# Calculated density of states near the Fermi level, distance to the site's neighbours and change in volume per atom of point defects in crystals that contain nickel

Below, 17 point defects in crystals that contain nickel are listed together with their density of states near the Fermi level, distance to the site's neighbours and change in volume per atom. All values were obtained from calculations with PBEsol in VASP 6.6.1.

```
crystal     crystal structure                                             defect  DOS within 0.4 eV of the Fermi level (states/eV per atom)  mean distance to neighbours (Å)  change in volume (%)
CoNiSi4                P4/mmm      25% As, −1% biaxial strain in the (001) plane                                                       0.31                            2.373                 4.791
Ti3NiS6                   R-3                                           8.33% Pt                                                       0.50                            2.420                 0.910
ZrNi2             cubic Laves                                             25% Fe                                                       1.13                            2.435                -0.478
Ni2PtIrSi4                 Pm                                             25% Ge                                                       0.32                            2.446                 2.424
NiSi                     Pnma                                             25% As                                                       0.37                            2.477                 4.045
Co3Ni4Cu                 P3m1                                           6.25% Pd                                                       1.13                            2.497                 1.537
LaNi2As2               P4/nmm                         Zn-doped, cell of 30 atoms                                                       0.44                            2.516                 1.092
Fe2Co3Ni3                P4mm                                           16.7% Pt                                                       0.90                            2.523                 3.333
Ni3PtSiGe                P3m1                                           16.7% Pd                                                       0.49                            2.538                -0.279
VNi2                     Immm  11.1% Nb, −0.5% biaxial strain in the (100) plane                                                       0.85                            2.541                 1.255
NiPtSi2                  P4mm                                           12.5% Au                                                       0.30                            2.542                 0.839
Ni3Si                    R-3m  8.33% Au, +1.2% biaxial strain in the (111) plane                                                       0.46                            2.553                 2.654
Al3CoNi2                P-3m1                                             25% Au                                                       0.55                            2.605                 6.207
Ni3PdSi4                   Pm                                             25% In                                                       0.29                            2.647                 8.574
NiRu2                   P-3m1                                             25% Ag                                                       1.20                            2.676                 3.651
Al2NiRu                P4/mmm                                           12.5% Fe                                                       0.46                            2.686                -0.173
Al2NiPt                Pmn2_1                                           12.5% Ga                                                       0.37                            2.707                 1.873
```

No consistent connection is found here between distance to the site's neighbours and change in volume per atom.